### Mean nearest-neighbour distance and surface energy of films with (10-10) faces

For 16 films with (10-10) faces, the mean nearest-neighbour distance and surface energy were calculated with EAM using LAMMPS. The results are collected in the following table.

\begin{tabular}{lrrrr}
\hline
crystal & crystal structure & film & mean nearest-neighbour distance (Å) & surface energy (J/m²) \\
\hline
Al3Ni2(10-10) & P-3m1 & 10.5 Å & 2.42 & 1.95 \\
FeNi(10-10) & R-3m & 5.8 Å & 2.45 & 1.83 \\
CoPt(10-10) & R-3m & 4.6 Å & 2.49 & 2.62 \\
Al2Co(10-10) & P-3m1 & 9.5 Å & 2.49 & 1.75 \\
NiPt(10-10) & R-3m & 6.2 Å & 2.50 & 2.54 \\
Ni2Cu7(10-10) & P-31m & 15.0 Å & 2.52 & 2.43 \\
Cu(10-10) & P6\_3/mmc & 8.9 Å & 2.52 & 1.58 \\
CuPt(10-10) & R-3m & 6.2 Å & 2.54 & 2.58 \\
CoAg(10-10) & R-3m & 6.2 Å & 2.54 & 1.20 \\
Al3Cu(10-10) & P-3m1 & 9.6 Å & 2.56 & 0.93 \\
Pd(10-10) & hcp & 9.6 Å & 2.69 & 1.60 \\
AgAu(10-10) & R-3m & 6.8 Å & 2.77 & 1.07 \\
TiAl(10-10) & P-3m1 & 10.2 Å & 2.79 & 1.09 \\
ZrTi2(10-10) & P6/mmm & 4.0 Å & 2.80 & 1.49 \\
Zr(10-10) & hcp & 8.3 Å & 3.12 & 1.54 \\
Mg5Pb(10-10) & P-62m & 9.6 Å & 3.19 & 0.45 \\
\hline
\end{tabular}

Of all crystals listed, CoPt(10-10) shows the highest surface energy (2.62 J/m²). At the other end of the range stands Mg5Pb(10-10), with 0.45 J/m². Ordering the crystals by mean nearest-neighbour distance shows that the surface energy mostly runs the other way. Those with a larger mean nearest-neighbour distance usually have a lower surface energy. Against this tendency, CuPt(10-10) has a larger mean nearest-neighbour distance than Al2Co(10-10) (2.54 Å and 2.49 Å) but a higher surface energy (2.58 J/m² and 1.75 J/m²). Zr(10-10) and Al3Cu(10-10) also depart from the tendency. The mean nearest-neighbour distance of Zr(10-10) is larger (3.12 Å compared with 2.56 Å), but its surface energy is higher, at 1.54 J/m² against 0.93 J/m² for Al3Cu(10-10).